Calculated density of states near the Fermi level and maximum shift of a host atom of point defects in crystals that contain tantalum

This table collects the density of states near the Fermi level and maximum shift of a host atom of 8 point defects in crystals that contain tantalum. The values come from PBEsol calculations carried out in VASP 6.6.1.

| crystal | crystal structure | defect | DOS within 0.4 eV of the Fermi level (states/eV per atom) | max. shift of a host atom (Å) |
|---|---|---|---|---|
| TaNbCo4 | F-43m | Co vacancy, cell of 23 atoms | 1.5 | 0.1 |
| Ta | bcc | Ta interstitial, cell of 33 atoms | 1.0 | 0.6 |
| Ti2TaWN2 | P4mm | W-on-Ti antisite (site 1 of 2), cell of 24 atoms | 0.7 | 0.1 |
| TaC | NiAs type | O interstitial, cell of 37 atoms | 0.4 | 0.4 |
| Ta4ZnSiC2 | P-6m2 | Ta interstitial, cell of 33 atoms | 0.4 | 1.9 |
| TaNbAl6 | C2/m | Ta-on-Al antisite (next to 8 Al, 3 Nb and 1 Ta), cell of 24 atoms | 0.3 | 0.0 |
| Ti2TaNbB8 | Pmmm | H interstitial, cell of 25 atoms | 0.3 | 0.0 |
| ScTaB4 | Pmmm | C interstitial, cell of 25 atoms | 0.2 | 0.5 |

Knowing the density of states near the Fermi level of a crystal in this table says little about its maximum shift of a host atom.